Distance to the site's neighbours, change in volume per atom and substitution energy across point defects in crystals that contain molybdenum

What follows are the calculated distance to the site's neighbours, change in volume per atom and substitution energy of 9 point defects in crystals that contain molybdenum. The method was SevenNet-0, and the program was SevenNet.

```
crystal	crystal structure	defect	mean distance to neighbours (Å)	change in volume (%)	substitution energy (eV)
Al2WMo5	P-4m2	Mn-doped, cell of 32 atoms	2.88	-0.55	0.275
MoN	P6_3/mmc	Mn-doped, cell of 32 atoms	2.19	-0.51	0.172
WMo	Pmm2	V-doped, cell of 32 atoms	2.71	-0.48	-0.466
Al5CuWMo	P4/mmm	Co-doped, cell of 32 atoms	2.70	-0.45	-0.168
NbCuWMo	F-43m	Co-doped, cell of 32 atoms	2.70	-0.35	-0.542
W2MoSi6	C222	V-doped, cell of 36 atoms	2.60	-0.34	-0.006
Ti3Al2Mo3C4	P3m1	W-doped, cell of 48 atoms	2.09	-0.07	0.072
TaMoN2	P-3m1	W-doped, cell of 36 atoms	2.23	-0.02	0.312
LiMoC2	R-3m	W-doped, cell of 28 atoms	2.12	0.19	0.167
```

The change in volume per atom is largest for W-doped LiMoC2 (0.19 %) and smallest for Mn-doped Al2WMo5 (-0.55 %). As a rule, the distance to the site's neighbours is smaller where the change in volume per atom is larger. The tendency does not hold for Co-doped NbCuWMo and Mn-doped MoN. Of the two, Co-doped NbCuWMo has the larger change in volume per atom, at -0.35 % compared with -0.51 %. But its distance to the site's neighbours of 2.70 Å is larger than the 2.19 Å of Mn-doped MoN. The 5 crystals that contain tungsten have a mean change in volume per atom of -0.43 %. The others average -0.10 %. The defects carry no charge. Their energies refer to atoms exchanged with the pure elements.